## Single layers: work function and mean nearest-neighbour distance

For 14 single layers, this entry gives work function and mean nearest-neighbour distance as obtained from r2SCAN calculations in the unnamed code.

```
crystal	work function (eV)	mean nearest-neighbour distance (Å)
AlPd5I2	4.59	2.69
TiClO	5.17	2.14
HfTaSe4	4.91	2.62
NbWS4	6.07	2.42
TaWMoS6	5.91	2.41
W2MoSn2S10	6.04	2.44
ZrTiTe2Se2	5.01	2.66
VWS4	6.00	2.37
TaWS4	6.00	2.43
Ta2PdSe5	5.15	2.55
TaMoSe4	5.59	2.56
ZrHfTe2SeS	5.03	2.70
TaMo3Te8	5.06	2.74
HfTaSe3S	5.03	2.55
```

The work function and the mean nearest-neighbour distance mostly move in opposite directions in this table. W2MoSn2S10 runs against this tendency: its work function of 6.04 eV is larger than that of TiClO (5.17 eV), yet its mean nearest-neighbour distance, 2.44 Å, is larger than the 2.14 Å of TiClO.